We report the change in volume per atom and distance to the site's neighbours of 11 mercury-doped crystals. The values were obtained from MACE-MPA-0+D3(BJ) calculations in MACE 0.3.16.

```
crystal     crystal structure                                                              defect  change in volume (%)  mean distance to neighbours (Å)
AlGaIn2O6                  R3                                          Hg-doped, cell of 40 atoms                   3.8                             2.33
Ga5InN6                  P3m1                                          Hg-doped, cell of 36 atoms                   2.3                             2.25
GaS                  P6_3/mmc                                          Hg-doped, cell of 32 atoms                   1.7                             2.56
Al2GaN3                    Cm                                          Hg-doped, cell of 36 atoms                   1.6                             2.20
Al7As5P2                  R3m                                          Hg-doped, cell of 56 atoms                   0.8                             2.62
GaSe                    P-6m2  Hg-doped, +1% biaxial strain in the (0001) plane, cell of 32 atoms                   0.3                             2.64
ZnCd7Se8                 P3m1                                          Hg-doped, cell of 48 atoms                   0.1                             2.67
Sb2Se3                   Pnma                                          Hg-doped, cell of 40 atoms                  −0.1                             2.71
GaInAs2                   R3m                                          Hg-doped, cell of 28 atoms                  −0.2                             2.61
InP               zinc blende                                          Hg-doped, cell of 32 atoms                  −0.4                             2.57
GaIn3TeSe3               P3m1                                          Hg-doped, cell of 32 atoms                  −0.7                             2.84
```

In most cases, the crystals with the larger change in volume per atom have the smaller distance to the site's neighbours. A departure from this pattern appears for Hg-doped GaSe and Hg-doped InP. The change in volume per atom is larger for Hg-doped GaSe (0.3 %) than for Hg-doped InP (−0.4 %), yet the distance to the site's neighbours is larger for Hg-doped GaSe (2.64 Å) than for Hg-doped InP (2.57 Å). Averaged over the 4 crystals that contain selenium, the distance to the site's neighbours is 2.71 Å, against 2.45 Å for the rest.